Calculated Poisson's ratio, elastic constant C12 and Young's modulus of crystals of space group P3m1

Calculated values of Poisson's ratio, elastic constant C12 and Young's modulus are given below for 10 crystals of space group P3m1. All were obtained with PET-OMat-S using UPET 0.3.1.

```
crystal     Poisson's ratio  C12 (GPa)  Young's modulus (GPa)
CdCo2O3                0.40      91.61                  67.89
Al4SbAs3               0.26      38.04                  86.61
Ga3As2N                0.29      53.87                  91.63
InAuPdSb               0.40      70.63                  48.57
Al3GaIn2P6             0.27      48.60                 100.82
Ni2CuPt                0.33     148.67                 193.02
Al2InP3                0.27      46.53                 102.06
Al2Cu3Ag               0.42      97.08                  53.54
GaIn5P6                0.27      42.04                  83.03
Zr2VCN2                0.25     146.61                 364.69
```

Crystals with a higher Poisson's ratio tend to have a lower Young's modulus. Against this trend, the Young's modulus of Ni2CuPt (193.02 GPa) is higher than that of Al4SbAs3 (86.61 GPa), even though the Poisson's ratio of Ni2CuPt (0.33) is higher than that of Al4SbAs3 (0.26).